In this section we look at 9 iron-doped crystals that contain silicon, whose change in volume per atom and substitution energy were calculated with MACE-MPA-0 in MACE 0.3.16 and are given in the table below.

| crystal | crystal structure | defect | change in volume (%) | substitution energy (eV) |
|---|---|---|---|---|
| V3Si | Pm-3n | Fe-doped, cell of 32 atoms | -0.89 | -0.02 |
| Co3IrSi4 | R3 | Fe-doped, cell of 32 atoms | -1.65 | 0.08 |
| Ni4Pt4Si5Ge3 | Pm | Fe-doped, cell of 32 atoms | -0.16 | 0.09 |
| CoNiPt2Si4 | Pm | Fe-doped, cell of 32 atoms | -0.09 | 0.09 |
| CoPtSi4 | R-3m | Fe-doped, cell of 24 atoms | -0.10 | 0.42 |
| Co3NiSi8 | Pmmm | Fe-doped, cell of 24 atoms | 0.01 | 0.56 |
| BaPtSi | P2_13 | Fe-doped, cell of 24 atoms | -0.70 | 2.48 |
| Si5SnC6 | P31m | Fe-doped, cell of 36 atoms | 0.09 | 2.67 |
| SiC | P6_3mc | Fe-doped, cell of 48 atoms | 0.00 | 2.83 |

We can see a general tendency here: where the substitution energy is higher, the change in volume per atom is mostly larger as well. Fe-doped BaPtSi is one case that doesn't fit. Its substitution energy of 2.48 eV is higher than the 0.09 eV of Fe-doped CoNiPt2Si4. Its change in volume per atom of -0.70 % is smaller than the -0.09 % of Fe-doped CoNiPt2Si4.